**Crystals that contain antimony compared by density, mean nearest-neighbour distance and lattice thermal conductivity at 300 K**

This table covers 9 crystals that contain antimony. For each, it gives the density, mean nearest-neighbour distance and lattice thermal conductivity at 300 K, calculated with PBEsol in the unnamed code.

| crystal | structure | density (g/cm³) | mean nearest-neighbour distance (Å) | lattice thermal conductivity at 300 K (W/(m K)) |
|---|---|---|---|---|
| Ga6SbAs4P | P3m1 | 5.2 | 2.45 | 18.91 |
| Al2In2SbP3 | Amm2 | 4.2 | 2.46 | 16.54 |
| Al2Ga2SbAs3 | Amm2 | 4.6 | 2.48 | 23.96 |
| Ga3Sb2As | Imm2 | 5.5 | 2.52 | 18.63 |
| Ga8Sb7P | F-43m | 5.5 | 2.56 | 17.13 |
| Zn2SiGeSb4 | I-4 | 5.4 | 2.60 | 14.39 |
| Al3GaInSb5 | R3m | 4.8 | 2.67 | 12.97 |
| Al2GaIn2Sb5 | R3m | 5.1 | 2.69 | 10.75 |
| AlIn2Sb3 | P3m1 | 5.3 | 2.74 | 10.60 |

The mean nearest-neighbour distance largely runs against the lattice thermal conductivity at 300 K. Crystals with a higher lattice thermal conductivity at 300 K mostly show a smaller mean nearest-neighbour distance. Compare Ga3Sb2As with Al2In2SbP3. The lattice thermal conductivity at 300 K of Ga3Sb2As is higher, at 18.63 W/(m K) against 16.54 W/(m K). But its mean nearest-neighbour distance is larger, at 2.52 Å against 2.46 Å. The largest mean nearest-neighbour distance in the table belongs to AlIn2Sb3 (2.74 Å). The smallest mean nearest-neighbour distance belongs to Ga6SbAs4P (2.45 Å).